Below are Young's modulus, Poisson's ratio, longitudinal speed of sound and volume per atom of 9 crystals that contain tin, all computed with SevenNet-l3i5 using SevenNet 0.13.0.

| crystal | structure | Young's modulus (GPa) | Poisson's ratio | longitudinal speed of sound (km/s) | volume per atom (Å³) |
|---|---|---|---|---|---|
| NaYSn2O6 | P4/mmm | 195.8 | 0.2869 | 6.7 | 13.2 |
| CaSn2Pb | P4/mmm | 22.1 | 0.4089 | 2.7 | 28.5 |
| SiGeSn2O8 | Cmm2 | 284.4 | 0.2611 | 7.6 | 10.6 |
| Ta6SnSb | Pm-3 | 149.1 | 0.3630 | 4.2 | 18.8 |
| Mg2SiSnO6 | Cc | 113.5 | 0.2301 | 5.6 | 11.6 |
| HfGe2SnO8 | P-1 | 260.3 | 0.2768 | 6.8 | 11.2 |
| NiCuAg2Sn4 | C2/m | 44.5 | 0.3817 | 3.3 | 21.3 |
| Hf2Sn3O10 | R-3m | 150.3 | 0.3417 | 5.2 | 11.3 |
| Mg2Zn4CdSnO8 | P1 | 56.9 | 0.4060 | 5.0 | 13.6 |

CaSn2Pb shows the largest volume per atom here (28.5 Å³), while SiGeSn2O8 shows the smallest (10.6 Å³). Crystals whose longitudinal speed of sound is higher tend to have a smaller volume per atom. An exception: NaYSn2O6 has the higher longitudinal speed of sound (6.7 km/s against 5.2 km/s for Hf2Sn3O10) but a larger volume per atom (13.2 Å³ against 11.3 Å³). Averaged over the 6 crystals that contain oxygen, the volume per atom is 11.9 Å³. For the rest it is 22.9 Å³.